In this section I turn to 12 crystals that contain arsenic. Their mean nearest-neighbour distance and shear modulus, as listed below, come from calculations with PET-OMAD-S that I carried out in UPET 0.3.1.

```
crystal,structure,mean nearest-neighbour distance (Å),shear modulus (GPa)
Na3As2PI2,Fmm2,2.7343,7.15
Mg3Sb2As2P2,Cmm2,2.6372,9.31
Mg4Ag4Sb3As,P-43m,2.7533,11.42
CdHgAs4,F222,2.5294,16.74
Al4Ga2As5N,P3m1,2.3140,23.15
Ga4Sb3As,P-43m,2.5511,29.63
AlGa7Sb2As6,R3,2.4736,32.40
Li4Mg3ZnAs4,P-43m,2.6165,34.68
Ga5InAs4P2,Pm,2.4159,36.05
Ga3InAsN3,Cm,1.9981,42.20
ZrHf3As3C,Amm2,2.4686,73.18
TaNb2VAs2P2,Pmn2_1,2.4701,93.81
```

No crystal in the table exceeds Mg4Ag4Sb3As in mean nearest-neighbour distance (2.7533 Å), and none falls below Ga3InAsN3 (1.9981 Å). By and large, mean nearest-neighbour distance and shear modulus run against each other in this table. I note an exception in Li4Mg3ZnAs4 and Al4Ga2As5N. Although Li4Mg3ZnAs4 has a larger mean nearest-neighbour distance (2.6165 Å) than Al4Ga2As5N (2.3140 Å), its shear modulus of 34.68 GPa is higher than the 23.15 GPa found for Al4Ga2As5N. The mean nearest-neighbour distance hardly distinguishes AlGa7Sb2As6 from ZrHf3As3C, being 2.4736 Å and 2.4686 Å respectively. Their shear modulus does: 32.40 GPa for AlGa7Sb2As6, 73.18 GPa for ZrHf3As3C.